This table holds calculated change in volume per atom, distance to the site's neighbours and maximum gap near the Fermi level for 13 point defects in crystals that contain aluminium. The calculations used r2SCAN and were run in VASP 6.6.1.

| crystal | crystal structure | defect | change in volume (%) | mean distance to neighbours (Å) | max. gap near the Fermi level (eV) |
|---|---|---|---|---|---|
| LaAlO3 | Cmcm | Zn-doped, cell of 30 atoms | 0.41 | 1.91 | 4.289 |
| ScAl2InO6 | P-3m1 | Cl-doped, cell of 40 atoms | 4.19 | 2.23 | 3.141 |
| Sc3Al2GaN6 | Cm | 8.33% O | -1.09 | 2.04 | 2.367 |
| Al3As2P | I-4m2 | S-doped, cell of 30 atoms | -0.54 | 2.45 | 1.813 |
| Al2CS | R3m | 14.3% As | 1.30 | 2.38 | 1.447 |
| AlInAsP | Pmm2 | Hg-doped, cell of 32 atoms | 1.31 | 2.59 | 1.403 |
| Al2BP3 | P3m1 | 8.33% Se | 0.84 | 2.46 | 1.101 |
| Ga3AlAs4 | Cm | 6.25% Se | 0.94 | 2.56 | 1.005 |
| GaAlAs2 | Cm | 25% Si | -0.31 | 2.43 | 0.906 |
| LiZrAlPd | F-43m | Y-doped, cell of 32 atoms | 1.68 | 2.82 | 0.883 |
| AlGa2SbP2 | P3m1 | Ge-doped, cell of 24 atoms | 0.73 | 2.42 | 0.462 |
| AlGaSbAs | Pmm2 | Cd-doped, cell of 32 atoms | 1.00 | 2.69 | 0.433 |
| Al3GaSb3As | R3m | 8.33% Sn | 0.08 | 2.63 | 0.404 |

Where the maximum gap near the Fermi level is larger, the distance to the site's neighbours is mostly smaller. An exception to this is Hg-doped AlInAsP. Its maximum gap near the Fermi level (1.403 eV) is larger than that of Ge-doped AlGa2SbP2 (0.462 eV), yet its distance to the site's neighbours (2.59 Å) is larger than the 2.42 Å of Ge-doped AlGa2SbP2. The mean maximum gap near the Fermi level is 0.433 eV for the 3 crystals that contain antimony and 1.835 eV for all other crystals in the table. The largest maximum gap near the Fermi level in the table belongs to Zn-doped LaAlO3 (4.289 eV), the smallest to Al3GaSb3As with 8.33% Sn (0.404 eV).